Calculations with r2SCAN in the unnamed plane-wave code provided the maximum gap near the Fermi level, maximum atomic spin moment and distance to the site's neighbours of 10 vanadium-doped crystals, which are listed in the table below.

\begin{tabular}{lrrrrr}
\hline
crystal & crystal structure & defect & max. gap near the Fermi level (eV) & max. spin moment of an atom (μB) & mean distance to neighbours (Å) \\
\hline
Ti2GaPt2Sb & I-42d & V-doped, cell of 24 atoms & 0.328 & 1.58 & 2.87 \\
GaCuSe2 & I-42d & V-doped, cell of 40 atoms & 0.379 & 2.78 & 2.51 \\
PbTe & rock salt & V-doped, cell of 32 atoms & 0.754 & 2.84 & 3.01 \\
HfTi3O8 & Immm & V-doped, cell of 36 atoms & 0.911 & 0.79 & 1.95 \\
Ni3TeO6 & R3 & V-doped, cell of 40 atoms & 0.937 & 1.65 & 1.92 \\
GaP & zinc blende & V-doped, cell of 54 atoms & 1.143 & 1.75 & 2.37 \\
InGaZnO4 & R3m & V-doped, cell of 28 atoms & 1.369 & 1.69 & 2.07 \\
TiZnO3 & R-3 & V-doped, cell of 40 atoms & 2.275 & 0.78 & 1.95 \\
AgMo2BiO8 & I-4 & V-doped, cell of 24 atoms & 2.441 & 0.24 & 1.73 \\
Na2MoO4 & spinel & V-doped, cell of 56 atoms & 4.351 & 0.22 & 1.72 \\
\hline
\end{tabular}

The largest distance to the site's neighbours in the table belongs to V-doped PbTe (3.01 Å), the smallest to V-doped Na2MoO4 (1.72 Å). The table shows a tendency for the distance to the site's neighbours to be larger in crystals whose maximum atomic spin moment is larger. One counterexample is V-doped GaP, whose maximum atomic spin moment of 1.75 μB is larger than that of V-doped Ti2GaPt2Sb (1.58 μB). Its distance to the site's neighbours of 2.37 Å is nevertheless smaller than the 2.87 Å found for V-doped Ti2GaPt2Sb. Averaged over the 6 crystals that contain oxygen, the distance to the site's neighbours is 1.89 Å. For the remaining crystals the mean is 2.69 Å.